Calculated maximum zone-centre phonon frequency without LO shift, mean nearest-neighbour distance and minimum optical phonon frequency of crystals of space group R-3m

Below are 10 crystals of space group R-3m. Their maximum zone-centre phonon frequency without LO shift, mean nearest-neighbour distance and minimum optical phonon frequency were calculated using PBEsol as implemented in CP2K 2026.2. The mean atomic mass follows from the formula alone and needs no calculation.

```
crystal    max. phonon at Γ, no LO shift (cm⁻¹)  mean nearest-neighbour distance (Å)  min. optical phonon at Γ (cm⁻¹)  mean atomic mass (u)
TlBiSe2                                  143.42                                3.037                            43.73                 142.8
GeSnSe2                                  159.29                                2.881                           -38.32                  87.3
BaHgCl2F2                                320.04                                2.424                          -114.84                  74.5
BaCdCl2F2                                320.44                                2.487                          -138.11                  59.8
ScInN2                                   575.20                                2.268                           130.13                  46.9
ZnGeN2                                   605.56                                2.099                           125.27                  41.5
SrAs2C                                  1065.88                                2.124                            68.55                  62.4
SrP2C                                   1273.24                                2.008                            97.00                  40.4
K2SrC2O6                                1403.08                                1.697                            70.22                  26.0
SrCN2                                   1999.68                                1.585                           200.12                  31.9
```

The largest mean nearest-neighbour distance belongs to TlBiSe2 (3.037 Å), the smallest mean nearest-neighbour distance to SrCN2 (1.585 Å). Crystals with a larger mean nearest-neighbour distance tend to have a lower maximum zone-centre phonon frequency without LO shift. The tendency does not hold for BaCdCl2F2 against BaHgCl2F2: the mean nearest-neighbour distance is larger for BaCdCl2F2 (2.487 Å against 2.424 Å), whereas its maximum zone-centre phonon frequency without LO shift is higher (320.44 cm⁻¹ against 320.04 cm⁻¹). The phonon frequencies below give imaginary modes as negative values. Such a mode means the structure cannot be stable in this form.